Calculated values of volume per atom and formation energy for crystals that contain aluminium

Calculations with PBE in VASP 6.6.1 were made for 14 crystals that contain aluminium, and the volume per atom and formation energy obtained from them are listed below. The mean atomic mass listed in the table followed from the formula alone, not from the calculations.

```json
[
  {"crystal": "AlIn3Sb3As", "structure": "Pm", "volume per atom (Å³)": 32.9, "mean atomic mass (u)": 101.5, "formation energy (eV/atom)": -0.13},
  {"crystal": "AlAgTe2", "structure": "R3m", "volume per atom (Å³)": 32.1, "mean atomic mass (u)": 97.5, "formation energy (eV/atom)": -0.25},
  {"crystal": "AlGa4InSb6", "structure": "Cm", "volume per atom (Å³)": 31.1, "mean atomic mass (u)": 95.9, "formation energy (eV/atom)": -0.15},
  {"crystal": "Al2Ga3Sb2As2P", "structure": "Cm", "volume per atom (Å³)": 25.4, "mean atomic mass (u)": 68.7, "formation energy (eV/atom)": -0.29},
  {"crystal": "Na2Al2SiSn", "structure": "P4mm", "volume per atom (Å³)": 23.3, "mean atomic mass (u)": 41.1, "formation energy (eV/atom)": -0.10},
  {"crystal": "La2AlAg5", "structure": "R-3m", "volume per atom (Å³)": 22.9, "mean atomic mass (u)": 105.5, "formation energy (eV/atom)": -0.24},
  {"crystal": "HfAlFe", "structure": "Amm2", "volume per atom (Å³)": 15.5, "mean atomic mass (u)": 87.1, "formation energy (eV/atom)": -0.42},
  {"crystal": "AlMo3", "structure": "Fm-3m", "volume per atom (Å³)": 15.5, "mean atomic mass (u)": 78.7, "formation energy (eV/atom)": 0.00},
  {"crystal": "AlNi2As", "structure": "Pmc2_1", "volume per atom (Å³)": 13.6, "mean atomic mass (u)": 54.8, "formation energy (eV/atom)": -0.40},
  {"crystal": "Nb8Al2C3N3", "structure": "P-3m1", "volume per atom (Å³)": 12.8, "mean atomic mass (u)": 54.7, "formation energy (eV/atom)": -0.75},
  {"crystal": "Sc2AlInN4", "structure": "Cm", "volume per atom (Å³)": 11.2, "mean atomic mass (u)": 36.0, "formation energy (eV/atom)": -1.07},
  {"crystal": "Zn2Al3InO8", "structure": "Cm", "volume per atom (Å³)": 10.8, "mean atomic mass (u)": 32.5, "formation energy (eV/atom)": -2.26},
  {"crystal": "ZrAl2PbO6", "structure": "I-42m", "volume per atom (Å³)": 10.6, "mean atomic mass (u)": 44.8, "formation energy (eV/atom)": -2.56},
  {"crystal": "Sc3Al4GaN8", "structure": "R-3m", "volume per atom (Å³)": 9.8, "mean atomic mass (u)": 26.5, "formation energy (eV/atom)": -1.26}
]
```

The largest volume per atom in the table was that of AlIn3Sb3As, 32.9 Å³, and the smallest was that of Sc3Al4GaN8, 9.8 Å³. Crystals with a larger volume per atom tended to have a higher formation energy as well. One exception was AlAgTe2: its volume per atom was larger than that of AlMo3 (32.1 Å³ against 15.5 Å³), yet its formation energy, -0.25 eV/atom, was lower than the 0.00 eV/atom of AlMo3. Splitting the table into the 3 crystals that contain antimony and the rest gave mean values of the volume per atom of 29.8 Å³ and 16.2 Å³, respectively. Such calculations left open whether all these crystals could be made. Some of them had never existed except on paper.